Maximum zone-centre phonon frequency without LO shift, formation energy and minimum optical phonon frequency of crystals of three elements

Below are maximum zone-centre phonon frequency without LO shift, formation energy and minimum optical phonon frequency of 11 crystals of three elements, calculated with MACE-MPA-0 using MACE. The mean atomic mass needs no calculation, just the formula.

```
crystal   structure  max. phonon at Γ, no LO shift (cm⁻¹)  mean atomic mass (u)  formation energy (eV/atom)  min. optical phonon at Γ (cm⁻¹)
CsBaI3         Cmcm                                 102.7                   130                      -1.859                            20.54
NiPtRu2        P2/m                                 188.5                   114                       0.114                            66.45
ZrTa7Si8       Pmmm                                 385.3                    99                      -0.266                           -76.97
LaTeO          Cmce                                 407.1                    94                      -2.500                            52.08
AlIn2As3         Pm                                 325.6                    80                      -0.306                            43.00
CoCu2Se3      P-6m2                                 250.2                    70                      -0.051                           -96.52
Hf3NbO8        Amm2                                 673.3                    63                      -3.400                            71.85
BaNb6O16       Amm2                                 830.3                    41                      -2.783                          -266.85
CaMnS3       P6_3mc                                 348.6                    38                      -0.996                          -117.54
Sc2Ti2O7      Fd-3m                                 795.3                    27                      -3.342                          -145.69
Li2GeC     P6_3/mmc                                 567.5                    25                       0.737                            34.52
```

BaNb6O16 tops the table in maximum zone-centre phonon frequency without LO shift with 830.3 cm⁻¹, while CsBaI3 sits at the bottom with 102.7 cm⁻¹. Crystals with a higher maximum zone-centre phonon frequency without LO shift mostly have a lower mean atomic mass. One exception is ZrTa7Si8. Its maximum zone-centre phonon frequency without LO shift is higher than that of CoCu2Se3 (385.3 cm⁻¹ vs 250.2 cm⁻¹), but its mean atomic mass is higher (99 u vs 70 u). BaNb6O16 is likewise an exception. Compared with Li2GeC, it has the higher maximum zone-centre phonon frequency without LO shift (830.3 cm⁻¹ against 567.5 cm⁻¹), while its mean atomic mass (41 u) is higher than that of Li2GeC (25 u). The maximum zone-centre phonon frequency without LO shift averages 676.5 cm⁻¹ over the 4 crystals that contain oxygen and 309.8 cm⁻¹ over the rest.

Any negative phonon frequency in the table is really an imaginary frequency, so this form of the structure is not stable.